Calculations with PET-OMat-S in UPET give the bulk modulus and Debye temperature for the 17 crystals of space group I4/mmm in the table below. The mean atomic mass is fixed by the composition, so it is given here without any calculation.

```
crystal     mean atomic mass (u)  bulk modulus (GPa)  elastic Debye temperature (K)
BaAg2Se2                     102                  47                          183.8
In8CoCuPd2                   104                  70                          204.7
Mn2NiPd                       69                 135                          323.4
Ir2RuSi6                      73                 179                          328.3
Fe4Pd                         66                 169                          336.9
FeCo8Se4S4                    57                 121                          370.5
AlMo2                         73                 179                          415.1
Mn2Co3Pt2                     97                 189                          421.2
TiMo8                         91                 233                          425.1
HfAl3                         65                 104                          425.4
Ga2FeNi5N2                    52                 193                          425.6
Ni                            59                 207                          483.8
Hf2CrN3                       75                 238                          504.9
Co4NiSi10                     38                 166                          519.2
Nb4CrN5                       49                 277                          593.9
Sc3In2N5                      43                 180                          633.1
CrSi2                         36                 196                          814.6
```

If we compare two crystals, the one with the higher mean atomic mass will in most cases have the lower Debye temperature. Hf2CrN3 and FeCo8Se4S4 go against the tendency. Although the mean atomic mass of Hf2CrN3 is higher (75 u versus 57 u), its Debye temperature is higher than that of FeCo8Se4S4 (504.9 K versus 370.5 K). Compare also Mn2Co3Pt2 with Mn2NiPd: with 97 u against 69 u, the mean atomic mass of Mn2Co3Pt2 is higher, and still the Debye temperature of Mn2Co3Pt2 is higher, at 421.2 K against 323.4 K for Mn2NiPd. The Debye temperature ranges from 183.8 K for BaAg2Se2 up to 814.6 K for CrSi2. The mean Debye temperature is 637.8 K for the 3 crystals that contain chromium and 392.6 K for all the others.